# Calculated shear modulus and volume per atom of crystals that contain niobium

The table below lists the shear modulus and volume per atom of 10 crystals that contain niobium, calculated with MACE-MPA-0 in MACE 0.3.16. The mean atomic mass follows from the chemical formula, so it does not depend on the calculations.

| crystal | structure | shear modulus (GPa) | volume per atom (Å³) | mean atomic mass (u) |
|---|---|---|---|---|
| TaNb7C8 | P2/m | 181.9 | 11.390 | 58 |
| NbW2Si5Ge | Cm | 157.4 | 14.090 | 75 |
| TaNb3N4 | C2/m | 79.6 | 11.165 | 64 |
| HfTaNb2N4 | R-3m | 79.2 | 11.194 | 75 |
| HfTiNb4Mn2P4 | Pm | 77.5 | 14.653 | 69 |
| TiTa2Nb2N5 | C2/m | 75.4 | 10.688 | 67 |
| NbSbO5 | Cc | 68.0 | 12.405 | 42 |
| Nb5SiC6 | P31m | 65.5 | 12.788 | 47 |
| TaNb3Ga4O16 | I-42m | 49.8 | 12.662 | 41 |
| LiNbSO | Pmm2 | 26.6 | 15.977 | 37 |

Among these crystals, TaNb7C8 has the highest shear modulus, at 181.9 GPa, and LiNbSO the lowest, at 26.6 GPa. A crystal with a higher shear modulus usually also has a higher mean atomic mass, with some exceptions. The comparison of TaNb7C8 with HfTaNb2N4 departs from the trend: the shear modulus is 181.9 GPa for TaNb7C8 and 79.2 GPa for HfTaNb2N4, but the mean atomic mass is 58 u and 75 u, so TaNb7C8 has the lower value. Of the crystals in the table, 3 contain oxygen. Their mean shear modulus is 48.1 GPa, against 102.4 GPa for the others.